Table of minimum direct gap and electron affinity for films that contain tantalum

The values in the following table are the minimum direct gap and electron affinity of 7 films that contain tantalum. I obtained them from PBE calculations carried out in GPAW 26.7.0.

```
crystal          crystal structure                    film  minimum direct gap (eV)  electron affinity (eV)
LaTiTaO6(11-20)               P312                   5.3 Å                      3.3                   3.829
TaBiO4(110)               I4_1/amd                   5.3 Å                      3.1                   4.368
TaNbO5(010)                 P2_1/m                   9.6 Å                      2.1                   4.149
Ta2O5(010)                       –  13 Å, O at the surface                      1.7                   4.843
TaTlS3(010)                   Pnma                   3.5 Å                      1.3                   5.122
TaNO(010)                   P2_1/c                  10.1 Å                      0.7                   2.593
TaNbSe3(010)                P2_1/m                   5.2 Å                      0.4                   4.285
```

Sorting the crystals by minimum direct gap brings no clear order into their electron affinity. I find the largest minimum direct gap for LaTiTaO6(11-20) and the smallest for TaNbSe3(010), at 3.3 eV and 0.4 eV respectively.